### Crystals that contain tantalum, calculated minimum direct gap and shear modulus

The table below lists the minimum direct gap and shear modulus of 7 crystals that contain tantalum, calculated with LDA in GPAW 26.7.0. The mean atomic mass in the table was taken from the formula, not calculated.

\begin{tabular}{lrrrr}
\hline
crystal & structure & minimum direct gap (eV) & shear modulus (GPa) & mean atomic mass (u) \\
\hline
CaTaNO2 & P4/mmm & 0.26 & 127 & 53 \\
TaPbNO2 & P4/mmm & 0.42 & 118 & 87 \\
ScTaO4 & I-4m2 & 2.98 & 57 & 48 \\
Ba2TaSbO6 & Fm-3m & 1.63 & 63 & 67 \\
YScTa2O8 & P2 & 4.20 & 47 & 52 \\
TaFeSb & half-Heusler & 1.60 & 101 & 120 \\
Ba2TaAsO6 & Fm-3m & 2.23 & 82 & 63 \\
\hline
\end{tabular}

The minimum direct gap and the shear modulus mostly moved in opposite directions: where the minimum direct gap was larger, the shear modulus was usually lower. Ba2TaAsO6 and Ba2TaSbO6 went against the tendency. The minimum direct gap was larger for Ba2TaAsO6 (2.23 eV) than for Ba2TaSbO6 (1.63 eV), while the shear modulus of Ba2TaAsO6 (82 GPa) was higher than that of Ba2TaSbO6 (63 GPa). Ba2TaSbO6 and TaFeSb were close in minimum direct gap, at 1.63 eV and 1.60 eV, yet far apart in shear modulus, at 63 GPa and 101 GPa. CaTaNO2 came out with the highest shear modulus, 127 GPa, while YScTa2O8 had the lowest shear modulus, 47 GPa.